For 11 crystals of space group Cmcm that contain oxygen, the formation energy, maximum zone-centre phonon frequency without LO shift and minimum optical phonon frequency were calculated with SevenNet-0 using SevenNet. The results are tabulated below.

| crystal | formation energy (eV/atom) | max. phonon at Γ, no LO shift (cm⁻¹) | min. optical phonon at Γ (cm⁻¹) |
|---|---|---|---|
| MgHf2O5 | −3.3600 | 689.11 | 62.33 |
| MgZr2O5 | −3.1871 | 678.28 | 79.29 |
| Ti2AlO5 | −3.0173 | 749.19 | 118.09 |
| Sc2SnO5 | −2.8672 | 711.78 | 97.98 |
| BaSO4 | −2.2735 | 1038.33 | 27.88 |
| MgGe2O5 | −1.9261 | 821.55 | 113.46 |
| BaPIO2 | −1.8703 | 671.97 | −441.26 |
| CaRuO3 | −1.8235 | 527.19 | 93.90 |
| K2PbO3 | −1.2740 | 569.49 | −97.30 |
| Rb2PbO3 | −1.2460 | 548.29 | −66.82 |
| HgPbO3 | −0.5946 | 474.61 | −85.56 |

- In most cases, a crystal with a higher formation energy showed a lower maximum zone-centre phonon frequency without LO shift.
- BaSO4 and MgHf2O5 were one exception. Although BaSO4 had the higher formation energy (−2.2735 eV/atom, against −3.3600 eV/atom for MgHf2O5), its maximum zone-centre phonon frequency without LO shift of 1038.33 cm⁻¹ was higher than the 689.11 cm⁻¹ of MgHf2O5.
- The maximum zone-centre phonon frequency without LO shift ranged from 474.61 cm⁻¹ for HgPbO3 up to 1038.33 cm⁻¹ for BaSO4.
- Mean maximum zone-centre phonon frequency without LO shift: 530.80 cm⁻¹ for the 3 crystals that contain lead, 735.92 cm⁻¹ for the others.

Where the table gave a negative phonon frequency, that frequency was imaginary, and the structure was therefore not stable in this form.